## Volume per atom, longitudinal speed of sound, bulk modulus and Young's modulus across a set of crystals of three elements

The table lists volume per atom, longitudinal speed of sound, bulk modulus and Young's modulus for 9 crystals of three elements, all calculated with MACE-MPA-0 in MACE 0.3.16.

| crystal | volume per atom (Å³) | longitudinal speed of sound (km/s) | bulk modulus (GPa) | Young's modulus (GPa) |
|---|---|---|---|---|
| ZnAg2O2 (P2_1/c) | 15.1 | 3.6 | 74 | 32 |
| Mn2FeSb (F-43m) | 13.6 | 4.7 | 121 | 149 |
| Ti3PtSi4 (Amm2) | 14.3 | 5.4 | 124 | 130 |
| NbSiC2 (R3m) | 12.7 | 7.2 | 157 | 178 |
| Ni6BAs2 (P-62m) | 11.1 | 5.5 | 180 | 149 |
| Co2Ni3Si10 (I4/mmm) | 13.2 | 7.5 | 186 | 170 |
| Ti2TaSi6 (C222) | 14.2 | 8.0 | 195 | 323 |
| Fe6NiPt (P4/mmm) | 12.5 | 5.4 | 199 | 173 |
| MnFe7B4 (Cmm2) | 9.0 | 7.3 | 210 | 358 |

The bulk modulus and the volume per atom tend to move in opposite directions: a crystal whose bulk modulus is higher usually has a smaller volume per atom. Ti2TaSi6 runs against this: its bulk modulus is higher than that of NbSiC2 (195 GPa against 157 GPa), yet its volume per atom, 14.2 Å³, is larger than the 12.7 Å³ of NbSiC2.

Looking at the volume per atom alone, the range runs from 9.0 Å³ for MnFe7B4 to 15.1 Å³ for ZnAg2O2. A mean volume per atom of 11.7 Å³ belongs to the 3 crystals that contain iron. For the remaining crystals it is 13.4 Å³.